Each row of the table is one of 11 crystals of space group P2/m that contain silicon, with its lattice parameter b and mean nearest-neighbour distance as obtained from PBE calculations in Quantum ESPRESSO.

| crystal | b (Å) | mean nearest-neighbour distance (Å) |
|---|---|---|
| Zr4Si3Ge | 3.9646 | 2.73 |
| Hf4Si3Ge | 3.9158 | 2.71 |
| SrCaAl4Si4 | 4.1937 | 2.63 |
| Ru5Si2Ge | 4.0716 | 2.46 |
| Si3Ge | 3.8978 | 2.38 |
| Ni2PtSi4Ge | 3.6362 | 2.36 |
| Zr3SiO8 | 3.1660 | 1.97 |
| Hf3SiO8 | 3.1471 | 1.97 |
| SiSn3O8 | 3.1239 | 1.96 |
| Ti3SiO8 | 2.8950 | 1.88 |
| SiGe3O8 | 2.8521 | 1.85 |

The lattice parameter b ranges from 2.8521 Å for SiGe3O8 to 4.1937 Å for SrCaAl4Si4. As a general tendency, the lattice parameter b and the mean nearest-neighbour distance rise together: crystals whose lattice parameter b is larger usually have a larger mean nearest-neighbour distance.

One exception is SrCaAl4Si4 compared with Zr4Si3Ge: its lattice parameter b is larger, 4.1937 Å against 3.9646 Å, but its mean nearest-neighbour distance of 2.63 Å is smaller than the 2.73 Å of Zr4Si3Ge. Another case that does not follow the tendency is Ru5Si2Ge compared with Hf4Si3Ge. With 4.0716 Å, Ru5Si2Ge has the larger lattice parameter b of the two, against 3.9158 Å for Hf4Si3Ge, but its mean nearest-neighbour distance of 2.46 Å is smaller than the 2.71 Å found for Hf4Si3Ge. Taken together, the 5 crystals in the table that contain oxygen have a mean lattice parameter b of 3.0368 Å. For the other crystals, the mean is 3.9466 Å. The lattice parameter b does not move in a single direction along the series Ti3SiO8 2.8950 Å, Zr3SiO8 3.1660 Å, Hf3SiO8 3.1471 Å. In this series, one element moves down a group while the rest stay the same.